**Sheets that contain lead: calculated effective electron mass, band gap and electron affinity**

For 8 sheets that contain lead, the effective electron mass, band gap and electron affinity listed here were calculated with PBEsol, using GPAW 26.7.0.

```
crystal,electron mass (mₑ),band gap (eV),electron affinity (eV)
PbSb2Te4,0.09,0.722,4.34
PbBi2Te4,0.09,0.959,4.42
Pb8Se5S3,0.13,1.213,3.17
Pb8SeS7,0.14,1.436,2.95
ZnPbCl6,1.42,1.799,6.13
PbBrF,0.41,2.914,4.14
CdPbBr4,0.53,2.945,3.74
PbClF,0.54,3.330,3.85
```

Between PbSb2Te4 and PbClF lies the full spread in band gap, from 0.722 eV to 3.330 eV. Where the effective electron mass is larger, the band gap is usually larger too. One exception is ZnPbCl6: its effective electron mass is larger than that of CdPbBr4 (1.42 mₑ against 0.53 mₑ), yet its band gap, 1.799 eV, is smaller than that of CdPbBr4, 2.945 eV.